Volume per atom, formation energy and density of crystals that contain tungsten

The table lists the volume per atom, formation energy and density of 15 crystals that contain tungsten, calculated with WC in SIESTA 5.4.2.

| crystal | structure | volume per atom (Å³) | formation energy (eV/atom) | density (g/cm³) |
|---|---|---|---|---|
| NaWH3O | P-1 | 10.40 | -0.528 | 6.0 |
| VW3O8 | Cmmm | 10.78 | -2.193 | 9.4 |
| TaWN2 | P-3m1 | 10.35 | -0.966 | 15.7 |
| VRu2WO8 | Cmmm | 10.38 | -1.846 | 7.5 |
| W2MoSe9 | Cmmm | 32.13 | 0.213 | 5.1 |
| HfWO5 | Pmma | 12.51 | -2.827 | 8.4 |
| W2MoS9 | Cmmm | 27.26 | -0.195 | 3.8 |
| VW3O8 | C2/m | 10.67 | -2.227 | 9.5 |
| W2MoO9 | Cmmm | 15.02 | -2.190 | 5.6 |
| WO3 | P6/mmm | 15.11 | -2.219 | 6.4 |
| WMoO6 | P4mm | 14.01 | -2.109 | 5.6 |
| CoCuW6 | Pm-3 | 14.71 | 0.219 | 17.3 |
| Al5W | R32 | 15.27 | -0.145 | 5.8 |
| VWO5 | I4mm | 16.39 | -2.224 | 4.6 |
| Ta2W2CN3 | Fmm2 | 10.50 | -0.981 | 15.5 |

Of all entries, W2MoSe9 has the largest volume per atom and TaWN2 the smallest: 32.13 Å³ and 10.35 Å³. Density and volume per atom mostly run opposite: a higher density usually means a smaller volume per atom. An exception: the density of CoCuW6 is higher than that of NaWH3O (17.3 g/cm³ against 6.0 g/cm³), but its volume per atom is larger (14.71 Å³ against 10.40 Å³). Although the volume per atom of CoCuW6 exceeds that of NaWH3O, CoCuW6 is denser. Its mean atomic mass is 153.2 u, compared with 37.6 u for NaWH3O, and this difference more than compensates for the larger volume. The volume per atom rises step by step along W2MoO9 15.02 Å³, W2MoS9 27.26 Å³, W2MoSe9 32.13 Å³, where one element is replaced by the next in its group. The 4 crystals that contain molybdenum have a mean volume per atom of 22.11 Å³, the others one of 12.46 Å³.